For 10 films with (100) faces I calculated work function and surface energy with PBE. The runs were done in ABINIT 10.8.3, and the results are in the table.

<table>
<tr><th>crystal</th><th>crystal structure</th><th>film</th><th>work function (eV)</th><th>surface energy (J/m²)</th></tr>
<tr><td>CaSc2CO2(100)</td><td>I4/mmm</td><td>5.9 Å</td><td>2.526</td><td>1.2</td></tr>
<tr><td>ScNbSi2(100)</td><td>Pmn2_1</td><td>9.2 Å</td><td>3.711</td><td>1.8</td></tr>
<tr><td>TiTaS2(100)</td><td>Imm2</td><td>8.2 Å</td><td>3.829</td><td>1.5</td></tr>
<tr><td>InBi(100)</td><td>P4/nmm</td><td>7.5 Å</td><td>3.984</td><td>0.4</td></tr>
<tr><td>AlGa(100)</td><td>Aem2</td><td>18.3 Å</td><td>4.165</td><td>0.7</td></tr>
<tr><td>ZrGa3(100)</td><td>I4/mmm</td><td>7.8 Å</td><td>4.178</td><td>1.5</td></tr>
<tr><td>ZrInCuBi(100)</td><td>P4/nmm</td><td>4.2 Å</td><td>4.377</td><td>0.5</td></tr>
<tr><td>GaRu2P(100)</td><td>P2_1</td><td>9.5 Å</td><td>4.523</td><td>1.9</td></tr>
<tr><td>RuTeSe(100)</td><td>Pmn2_1</td><td>5.9 Å</td><td>4.765</td><td>1.1</td></tr>
<tr><td>SnSiO4(100)</td><td>C2</td><td>10.0 Å</td><td>6.904</td><td>1.3</td></tr>
</table>

Work function and surface energy show no clear relation in this table. Of all entries, SnSiO4(100) has the largest work function, at 6.904 eV. CaSc2CO2(100) has the smallest, at 2.526 eV. With work function at 4.165 eV and 4.178 eV, AlGa(100) and ZrGa3(100) are almost equal there, yet their surface energy differs: 0.7 J/m² against 1.5 J/m².